**Silver-doped crystals that contain oxygen: maximum gap near the Fermi level, distance to the site's neighbours and change in volume per atom**

8 silver-doped crystals that contain oxygen with their maximum gap near the Fermi level, distance to the site's neighbours and change in volume per atom, calculated with PBEsol in VASP.

| crystal | crystal structure | defect | max. gap near the Fermi level (eV) | mean distance to neighbours (Å) | change in volume (%) |
|---|---|---|---|---|---|
| Mg3Zn5O8 | P3m1 | Ag-doped, cell of 48 atoms | 1.0 | 2.2131 | 1.1 |
| Mg2Zn3CdO6 | P3m1 | Ag-doped, cell of 36 atoms | 0.4 | 2.2370 | 1.3 |
| ZrO2 | P4_2/nmc | Ag-doped, cell of 24 atoms | 2.9 | 2.0714 | 1.4 |
| MgZn2O3 | P3m1 | Ag-doped, cell of 36 atoms | 1.0 | 2.2137 | 1.5 |
| ScZnAlO4 | R3m | Ag-doped, cell of 28 atoms | 2.1 | 2.1719 | 2.0 |
| MgCr2O4 | I4_1/amd | Ag-doped, cell of 28 atoms | 1.3 | 2.1295 | 2.2 |
| Sr2MgSO6 | Fm-3m | Ag-doped, cell of 40 atoms | 2.1 | 2.1911 | 3.8 |
| SiO2 | P4_2/mnm | Ag-doped, cell of 24 atoms | 3.5 | 1.9858 | 5.7 |

Mostly, a crystal with a larger distance to the site's neighbours has a smaller maximum gap near the Fermi level. For Ag-doped Sr2MgSO6 the distance to the site's neighbours is larger than for Ag-doped MgCr2O4 (2.1911 Å, 2.1295 Å), but the maximum gap near the Fermi level is larger (2.1 eV, 1.3 eV). The largest maximum gap near the Fermi level belongs to Ag-doped SiO2 at 3.5 eV, the smallest maximum gap near the Fermi level to Ag-doped Mg2Zn3CdO6 at 0.4 eV.